Here are 8 point defects in crystals that contain niobium. The density of states near the Fermi level and distance to the site's neighbours in each row come from HSE12s calculations run in the unnamed code.

```
crystal     crystal structure                      defect  DOS within 0.4 eV of the Fermi level (states/eV per atom)  mean distance to neighbours (Å)
BaNb4O6                P4/mmm  Ta-doped, cell of 33 atoms                                                        0.2                           2.0576
Nb3Si                   Pm-3n  As-doped, cell of 32 atoms                                                        0.9                           2.8594
NbN                   WC type  Fe-doped, cell of 36 atoms                                                        0.1                           2.2535
Sr3NbAl2O9              P-3m1                    11.1% La                                                        0.3                           2.6776
Nb3S4                  P6_3/m   P-doped, cell of 28 atoms                                                        0.3                           2.5356
NbAlRu2               Heusler  Ge-doped, cell of 32 atoms                                                        0.2                           2.6436
Nb2AlC               P6_3/mmc                      25% Cd                                                        0.3                           3.0989
Nb                        bcc  Lu-doped, cell of 32 atoms                                                        1.2                           2.9682
```

Crystals with a larger distance to the site's neighbours mostly have a higher density of states near the Fermi level too. As-doped Nb3Si and Nb2AlC with 25% Cd are one counterexample. The distance to the site's neighbours of Nb2AlC with 25% Cd (3.0989 Å) is larger than that of As-doped Nb3Si (2.8594 Å), but the density of states near the Fermi level of Nb2AlC with 25% Cd (0.3 states/eV per atom) is lower than that of As-doped Nb3Si (0.9 states/eV per atom). The density of states near the Fermi level ranges from 0.1 states/eV per atom for Fe-doped NbN up to 1.2 states/eV per atom for Lu-doped Nb.